**Calculated surface energy, mean nearest-neighbour distance and work function of films with (11-20) faces that contain carbon**

The following values of the surface energy, mean nearest-neighbour distance and work function refer to 8 films with (11-20) faces that contain carbon and were obtained from r2SCAN calculations performed with VASP.

```
crystal         crystal structure   film  surface energy (J/m²)  mean nearest-neighbour distance (Å)  work function (eV)
TaSi2C3(11-20)               P3m1  4.2 Å                   1.25                               1.7677               4.534
Si3C(11-20)                  P3m1  5.1 Å                   1.04                               1.9414               5.324
NbVC(11-20)                  P3m1  7.5 Å                   3.22                               2.0213               3.383
TiMoC2(11-20)                R-3m  9.1 Å                   3.04                               2.0998               3.978
TiNbC2(11-20)                R-3m  7.7 Å                   3.53                               2.1175               3.805
TaMoC2(11-20)               P-6m2  8.9 Å                   3.06                               2.1185               4.082
HfNbC2(11-20)               P-6m2  6.4 Å                   3.48                               2.1315               3.659
Ge3Sn2C(11-20)               P3m1  5.9 Å                   0.64                               2.2628               4.590
```

The surface energy ranges from 0.64 J/m² for Ge3Sn2C(11-20) to 3.53 J/m² for TiNbC2(11-20). For most pairs of crystals in the table, the one with the larger work function has the lower surface energy.

The tendency does not hold for TiNbC2(11-20) and NbVC(11-20). With a work function of 3.805 eV, TiNbC2(11-20) exceeds NbVC(11-20) (3.383 eV) in this respect, but its surface energy of 3.53 J/m² is higher than that of NbVC(11-20), which is 3.22 J/m². Averaged over the 3 crystals that contain niobium, the surface energy is 3.41 J/m². For the others it is 1.81 J/m².